For 8 crystals of space group I-4m2 that contain selenium, we calculated the minimum direct gaps with HSE06, using the unnamed plane-wave code. The results are collected in the table below. Prior to these calculations, the structures were relaxed with r2SCAN. The mean atomic mass is given for reference and follows from the formula, not from the calculations.

```
crystal     mean atomic mass (u)  minimum direct gap (eV)
In2AgAsSe2                  95.1                      0.6
In2CuAsSe2                  87.7                      0.5
In2CuPSe2                   80.4                      0.8
Ga2AgAsSe2                  80.0                      0.9
Y2CuPSe2                    71.7                      2.2
Ga2CuPSe2                   65.3                      1.3
Al2CuAsSe2                  58.4                      1.8
Al2CuPSe2                   51.1                      2.1
```

The minimum direct gap ranges from 0.5 eV for In2CuAsSe2 to 2.2 eV for Y2CuPSe2. In general, the minimum direct gap is smaller where the mean atomic mass is higher, with some exceptions. Compared with Al2CuAsSe2, Y2CuPSe2 has a higher mean atomic mass (71.7 u versus 58.4 u) but a minimum direct gap that is larger (2.2 eV versus 1.8 eV), contrary to the general tendency. In the series Al2CuPSe2 2.1 eV, Ga2CuPSe2 1.3 eV, In2CuPSe2 0.8 eV, only one element changes, moving down a group of the periodic table, and the minimum direct gap falls at each step.